For 6 crystals that contain gold I have put together the Fermi velocities below. None of these numbers are measured. They come from PBEsol+D3 calculations run in GPAW. For the crystal structures, a relaxation with another method, PBEsol, was done first. I should add that the mean atomic mass was not calculated in the runs. You get it from the formula alone.

| crystal | structure | mean Fermi velocity (×10⁵ m/s) | mean atomic mass (u) |
|---|---|---|---|
| CuAuSn2 | P-3m1 | 11.59 | 124 |
| Ga2Au | antifluorite | 11.26 | 112 |
| Cu3Au | Cu3Au type | 8.53 | 97 |
| CuAuSb2 | P-3m1 | 8.37 | 126 |
| AgAuO2 | P-3m1 | 2.69 | 84 |
| CuAuO2 | P-3m1 | 2.19 | 73 |

The Fermi velocity and the mean atomic mass mostly move together in this table, with a higher Fermi velocity usually meaning a higher mean atomic mass. An example that does not fit is Ga2Au, whose Fermi velocity of 11.26 ×10⁵ m/s is higher than the 8.37 ×10⁵ m/s of CuAuSb2, while its mean atomic mass, at 112 u, is lower than the 126 u of CuAuSb2. The Fermi velocity is almost identical for Cu3Au and CuAuSb2, at 8.53 ×10⁵ m/s and 8.37 ×10⁵ m/s. Their mean atomic mass is not: 97 u for Cu3Au and 126 u for CuAuSb2.